For 12 crystals of four elements, the formation energy, density and mean nearest-neighbour distance were calculated with r2SCAN in VASP. The results are given below. The mean atomic mass is computed from the formula and is not an output of the calculations.

```json
[
  {"crystal": "TiCo6Si2Ge4 (P-6m2)", "formation energy (eV/atom)": -0.28, "mean atomic mass (u)": 58, "density (g/cm³)": 7.8, "mean nearest-neighbour distance (Å)": 2.379},
  {"crystal": "GaBSbN (Pmn2_1)", "formation energy (eV/atom)": 0.01, "mean atomic mass (u)": 54, "density (g/cm³)": 6.1, "mean nearest-neighbour distance (Å)": 1.852},
  {"crystal": "CdCu2SnSe4 (Ama2)", "formation energy (eV/atom)": -0.38, "mean atomic mass (u)": 84, "density (g/cm³)": 5.7, "mean nearest-neighbour distance (Å)": 2.451},
  {"crystal": "LaLuBiSb (R3m)", "formation energy (eV/atom)": -1.24, "mean atomic mass (u)": 161, "density (g/cm³)": 8.3, "mean nearest-neighbour distance (Å)": 3.141},
  {"crystal": "LuAlGa2O6 (Cm)", "formation energy (eV/atom)": -2.74, "mean atomic mass (u)": 44, "density (g/cm³)": 6.4, "mean nearest-neighbour distance (Å)": 1.857},
  {"crystal": "Ba2ScTaO6 (Pmm2)", "formation energy (eV/atom)": -3.47, "mean atomic mass (u)": 60, "density (g/cm³)": 7.0, "mean nearest-neighbour distance (Å)": 2.160},
  {"crystal": "SnPb3Te2Se2 (Pmmm)", "formation energy (eV/atom)": -0.49, "mean atomic mass (u)": 144, "density (g/cm³)": 7.5, "mean nearest-neighbour distance (Å)": 3.152},
  {"crystal": "Sr2LiReO6 (Fm-3m)", "formation energy (eV/atom)": -2.56, "mean atomic mass (u)": 46, "density (g/cm³)": 6.3, "mean nearest-neighbour distance (Å)": 2.078},
  {"crystal": "AlB3Sb2As2 (Pm)", "formation energy (eV/atom)": 0.23, "mean atomic mass (u)": 57, "density (g/cm³)": 5.1, "mean nearest-neighbour distance (Å)": 2.217},
  {"crystal": "InB2As2P (P3m1)", "formation energy (eV/atom)": 0.06, "mean atomic mass (u)": 53, "density (g/cm³)": 5.1, "mean nearest-neighbour distance (Å)": 2.106},
  {"crystal": "Cs2ScTlCl6 (P4/mmm)", "formation energy (eV/atom)": -2.00, "mean atomic mass (u)": 73, "density (g/cm³)": 3.6, "mean nearest-neighbour distance (Å)": 2.827},
  {"crystal": "Al2GaAg3S6 (P31m)", "formation energy (eV/atom)": -0.73, "mean atomic mass (u)": 53, "density (g/cm³)": 4.8, "mean nearest-neighbour distance (Å)": 2.413}
]
```

At 0.23 eV/atom, the formation energy of AlB3Sb2As2 is the highest in the set. The formation energy of Ba2ScTaO6, −3.47 eV/atom, is the lowest. Knowing the density of a crystal here says little about its formation energy. Crystals that contain oxygen, 3 in total, average −2.92 eV/atom in formation energy, compared with −0.54 eV/atom for the remaining ones. Not every crystal here is known to be makeable. Some exist only on paper, and calculations of this kind do not settle the question.